**Maximum zone-centre phonon frequency without LO shift and mean nearest-neighbour distance of crystals of the ReO3 type**

This entry covers 6 crystals of the ReO3 type. Their maximum zone-centre phonon frequency without LO shift and mean nearest-neighbour distance were calculated with rev-vdW-DF2, using CP2K. The column of mean atomic mass comes from the formula, not from the calculations.

| crystal | max. phonon at Γ, no LO shift (cm⁻¹) | mean nearest-neighbour distance (Å) | mean atomic mass (u) |
|---|---|---|---|
| Li3N | 669.56 | 1.944 | 8.7 |
| Cu3P | 423.08 | 2.202 | 55.4 |
| WO3 | 582.21 | 1.900 | 58.0 |
| Cu3As | 316.31 | 2.308 | 66.4 |
| WS3 | 375.61 | 2.333 | 70.0 |
| Au3N | 440.76 | 2.148 | 151.2 |

A larger mean nearest-neighbour distance usually goes with a lower maximum zone-centre phonon frequency without LO shift here. This is a tendency, not a strict rule. Compare Li3N with WO3. The mean nearest-neighbour distance of Li3N is larger, at 1.944 Å versus 1.900 Å. Its maximum zone-centre phonon frequency without LO shift, at 669.56 cm⁻¹ versus 582.21 cm⁻¹, is higher all the same. WS3 has the largest mean nearest-neighbour distance in the table, at 2.333 Å. WO3 has the smallest, at 1.900 Å.